**Table of volume per atom and elastic constant C13 for crystals of space group I-42d**

This section reports calculated values of the volume per atom and elastic constant C13 for 8 crystals of space group I-42d. All calculations were carried out in VASP 6.6.1 at the PBEsol level.

\begin{tabular}{lrr}
\hline
crystal & volume per atom (Å³) & C13 (GPa) \\
\hline
B2SeC & 9.7 & 109 \\
NaAlSe2 & 25.8 & 26 \\
MgSiN2 & 10.6 & 157 \\
CdSnSb2 & 34.3 & 35 \\
GaCuSe2 & 21.5 & 58 \\
Cd2GeO4 & 14.4 & 65 \\
MgCdTe2 & 33.8 & 34 \\
ZnGeP2 & 19.7 & 60 \\
\hline
\end{tabular}

As a rule, though not without exceptions, a higher elastic constant C13 is accompanied by a smaller volume per atom. A counterexample is provided by CdSnSb2 and NaAlSe2. The former has the higher elastic constant C13, 35 GPa as opposed to 26 GPa, but the larger volume per atom, 34.3 Å³ as opposed to 25.8 Å³. The 3 crystals that contain cadmium have a mean volume per atom of 27.5 Å³, compared with 17.5 Å³ for the remaining ones. The crystals CdSnSb2 and B2SeC mark the two ends of the range in volume per atom, with 34.3 Å³ and 9.7 Å³, respectively.